Here 11 crystals of space group P4/mmm are listed with lattice parameter a, density and Fermi velocity. These values were calculated in VASP with revTPSS.

| crystal | a (Å) | density (g/cm³) | mean Fermi velocity (×10⁵ m/s) |
|---|---|---|---|
| MgIn | 3.200 | 5.154 | 13.026 |
| ZrAl | 3.028 | 5.184 | 4.913 |
| NbVC2 | 3.065 | 6.871 | 5.181 |
| TiMoN2 | 3.026 | 7.258 | 5.355 |
| TiMo | 2.637 | 7.476 | 4.120 |
| ZrNbN2 | 3.178 | 7.765 | 8.369 |
| AlGaCo2 | 2.831 | 7.878 | 2.403 |
| HfNbC2 | 3.214 | 10.491 | 7.094 |
| TaNbN2 | 3.125 | 11.602 | 8.532 |
| HfMoN2 | 3.121 | 11.614 | 5.112 |
| PdPt | 2.752 | 16.968 | 3.343 |

- The Fermi velocity ranges from 2.403 ×10⁵ m/s for AlGaCo2 to 13.026 ×10⁵ m/s for MgIn.
- The table shows a tendency. As the Fermi velocity grows, the lattice parameter a mostly grows as well.
- Compare TiMoN2 with HfMoN2. The Fermi velocity of TiMoN2 is higher: 5.355 ×10⁵ m/s against 5.112 ×10⁵ m/s. The lattice parameter a of TiMoN2 is smaller: 3.026 Å against 3.121 Å.